Below are 10 point defects in crystals that contain lanthanum with their change in volume per atom and distance to the site's neighbours. Each value was calculated in UPET with PET-MAD-S 1.6.

| crystal | crystal structure | defect | change in volume (%) | mean distance to neighbours (Å) |
|---|---|---|---|---|
| La2Zn17 | R-3m | Hf-doped, cell of 38 atoms | -2.8 | 3.223 |
| LaIn3 | Cu3Au type | Ca-doped, cell of 32 atoms | -0.4 | 3.313 |
| LaTl3 | Cu3Au type | Hg-doped, cell of 32 atoms | -0.3 | 3.409 |
| La2Pt2O7 | Fd-3m | Bi-doped, cell of 44 atoms | -0.3 | 2.483 |
| LaCu2Sn2 | P4/nmm | 12.5% Sb | 0.2 | 2.627 |
| LaRuSi | P4/nmm | Ge-doped, cell of 24 atoms | 0.4 | 2.549 |
| LaAg2 | Imma | Mg-doped, cell of 24 atoms | 0.4 | 3.179 |
| LaVGe3 | P6_3/mmc | Ba-doped, cell of 30 atoms | 1.0 | 3.223 |
| La | hcp | 6.25% Y, +0.8% biaxial strain in the (0001) plane | 1.1 | 3.618 |
| LaTaO4 | Cmc2_1 | 6.25% Se | 5.2 | 2.545 |

The distance to the site's neighbours does not follow the change in volume per atom in any clear way in these data. La with 6.25% Y has the largest distance to the site's neighbours in the table, 3.618 Å. Bi-doped La2Pt2O7 has the smallest distance to the site's neighbours, 2.483 Å.